Computed band gap, elastic constant C33 and volume per atom for crystals that contain oxygen

The following table contains the band gap, elastic constant C33 and volume per atom of 7 crystals that contain oxygen. These values were obtained by calculation with PBE+U+D3(BJ), run in the unnamed code.

| crystal | band gap (eV) | C33 (GPa) | volume per atom (Å³) |
|---|---|---|---|
| Cu3AgO2 (R-3m) | 0.238 | 140.0 | 14.192 |
| AgAu3O2 (R-3m) | 0.834 | 89.5 | 17.721 |
| GaInCu2O4 (P-3m1) | 1.136 | 371.2 | 12.610 |
| Na3AgO2 (R-3m) | 1.364 | 42.5 | 19.371 |
| AlInCu2O4 (P-3m1) | 1.485 | 410.1 | 12.010 |
| ScInCu2O4 (P-3m1) | 1.592 | 332.9 | 13.412 |
| Mg5ZnO6 (P4/mmm) | 3.236 | 293.2 | 9.425 |

Of the crystals in the table, AlInCu2O4 had the highest elastic constant C33, at 410.1 GPa, and Na3AgO2 the lowest, at 42.5 GPa. The elastic constant C33 and the volume per atom generally moved in opposite directions: a higher elastic constant C33 mostly went with a smaller volume per atom. This tendency did not hold for GaInCu2O4 and Mg5ZnO6. Although GaInCu2O4 had the higher elastic constant C33 (371.2 GPa against 293.2 GPa), its volume per atom of 12.610 Å³ was larger than the 9.425 Å³ of Mg5ZnO6. For the 3 crystals in the table that contain silver, the elastic constant C33 averaged 90.7 GPa. The remaining crystals averaged 351.9 GPa.

Whether every one of these crystals could be synthesised was not addressed by the calculations. Some were known only as hypothetical structures.